Crystals that contain scandium: computed density and mean nearest-neighbour distance

We calculated the density and mean nearest-neighbour distance of 10 crystals that contain scandium. The method was PET-OMat-S+D3(BJ), and the program was UPET 0.3.1. The results are in the table. No calculation was needed for the mean atomic mass. The formula fixed it.

| crystal | structure | density (g/cm³) | mean nearest-neighbour distance (Å) | mean atomic mass (u) |
|---|---|---|---|---|
| ScAlN2 | C2 | 4.2 | 2.07 | 25.0 |
| YSc2AlN4 | I-4m2 | 4.7 | 2.17 | 32.7 |
| CuScO2 | P-6m2 | 4.8 | 2.09 | 35.1 |
| YScGa2N4 | I-4 | 5.0 | 2.03 | 41.2 |
| Sc6Ga2InN9 | P-31m | 5.4 | 2.19 | 36.1 |
| ScAl2Ga2N5 | Cm | 5.5 | 2.04 | 30.8 |
| ScIn3N4 | Cm | 6.0 | 2.13 | 55.7 |
| Sc2Ga3InN6 | P3m1 | 6.5 | 2.18 | 41.5 |
| ScNiSb | half-Heusler | 6.8 | 2.61 | 75.1 |
| ScAuSi | half-Heusler | 7.8 | 2.65 | 90.0 |

We saw a tendency in the table. Where the mean atomic mass was higher, the density was mostly higher too. CuScO2 went against this. Its mean atomic mass was higher than that of ScAl2Ga2N5 (35.1 u against 30.8 u). Yet its density was lower: 4.8 g/cm³ against 5.5 g/cm³. CuScO2 was less dense than ScAl2Ga2N5. This held even though its atoms were heavier. They occupied more space: 12.13 Å³ per atom compared with 9.38 Å³. With density equal to mean atomic mass over volume per atom, that was enough. The 3 crystals that contain aluminium had a mean density of 4.8 g/cm³. The others averaged 6.0 g/cm³.

These calculations did not show whether every crystal here can be made. Some exist only on paper.